Calculated band gap and maximum atomic spin moment of crystals that contain chromium

This table lists the band gap and maximum atomic spin moment of 10 crystals that contain chromium, calculated with PBEsol in GPAW. For the structures, we relied on a prior relaxation with rev-vdW-DF2. The mean atomic mass isn't a calculated result. It follows directly from the formula.

```
crystal           band gap (eV)  max. spin moment of an atom (μB)  mean atomic mass (u)
CrSeS (P3m1)               0.00                             2.252                    54
CrTeSe (P3m1)              0.00                             2.450                    86
NbCrTe4 (P2/m)             0.00                             2.457                   109
CrTe2 (P-3m1)              0.00                             2.532                   102
CrTe2 (Pa-3)               0.00                             2.566                   102
CrClO (P2/c)               1.29                             2.594                    34
CrGaS2Br2 (Pmm2)           0.33                             2.699                    58
CrAgP2Se6 (C2)             0.50                             2.708                    70
CrSBr (Pmmn)               0.20                             2.741                    55
CrBr3 (R-3)                1.28                             2.768                    73
```

The maximum atomic spin moment ranges from 2.252 μB for CrSeS up to 2.768 μB for CrBr3. Crystals with a larger maximum atomic spin moment tend to have a larger band gap as well.

CrSBr doesn't follow this tendency: its maximum atomic spin moment is larger than that of CrClO (2.741 μB against 2.594 μB), yet its band gap is smaller (0.20 eV against 1.29 eV). On average, the maximum atomic spin moment is 2.736 μB for the 3 crystals that contain bromine and 2.508 μB for the rest.